Calculated work function and density of states near the Fermi level are given for 6 films with (100) faces. The calculations were done with PW91 in SIESTA. Before these calculations, the structures had been relaxed with LDA.

| crystal | crystal structure | film | work function (eV) | DOS within 0.2 eV of the Fermi level (states/eV per atom) |
|---|---|---|---|---|
| La3Sn7(100) | Cmmm | 6.8 Å | 3.5 | 0.6 |
| NiCu4(100) | C2/m | 7.1 Å | 4.5 | 0.5 |
| TiTaSi4(100) | Pmma | 7.1 Å | 4.3 | 0.4 |
| NiPtSiGe(100) | P2_1 | 10.8 Å | 4.7 | 0.4 |
| Si2Ge3C(100) | Imm2 | 5.5 Å | 4.8 | 0.4 |
| Zr6CN5(100) | C2/m | 9.7 Å | 2.2 | 0.3 |

Between work function and density of states near the Fermi level, no clear connection appears in this table. Of all entries, the work function of Si2Ge3C(100) is largest (4.8 eV). That of Zr6CN5(100) is smallest (2.2 eV). If only the 3 crystals that contain silicon are taken, the mean work function is 4.6 eV. For the others, the mean is 3.4 eV.